## Calculation results for crystals that contain aluminium, volume per atom and density

UPET 0.3.1 was used with PET-MAD-S 1.6 to calculate the volume per atom and density of 12 crystals that contain aluminium. The table gives the results. The mean atomic mass is not a calculated result. It follows from the formula.

| crystal | volume per atom (Å³) | mean atomic mass (u) | density (g/cm³) |
|---|---|---|---|
| Al2O3 (Pna2_1) | 9.0 | 20.4 | 3.8 |
| TaAlO4 (C2/m) | 11.7 | 45.3 | 6.4 |
| InAlN2 (Pmn2_1) | 12.7 | 42.5 | 5.5 |
| Al6SbN5 (P3m1) | 13.0 | 29.5 | 3.8 |
| ZnAlCu12Bi2 (P-6m2) | 14.0 | 79.6 | 9.5 |
| Al2AsN (Pmn2_1) | 15.4 | 35.7 | 3.8 |
| AlGaCu2S4 (I-4) | 18.5 | 44.0 | 3.9 |
| Al2Ga4AsP5 (Cm) | 20.8 | 46.9 | 3.8 |
| AlGaAsP (R3m) | 21.6 | 50.7 | 3.9 |
| AlCuGeSe4 (I-4) | 23.5 | 68.4 | 4.8 |
| Al2InAs3 (I-4m2) | 24.6 | 65.6 | 4.4 |
| Al2GaInSbAs5 (Cm) | 25.4 | 73.5 | 4.8 |

Crystals with a higher mean atomic mass mostly have a larger volume per atom as well. ZnAlCu12Bi2 and AlGaAsP break the tendency. With 79.6 u, the mean atomic mass of ZnAlCu12Bi2 is higher than the 50.7 u of AlGaAsP. Its volume per atom, 14.0 Å³, is smaller than the 21.6 Å³ of AlGaAsP. 5 crystals in the table contain arsenic. Their mean volume per atom is 21.6 Å³. The others average 14.6 Å³.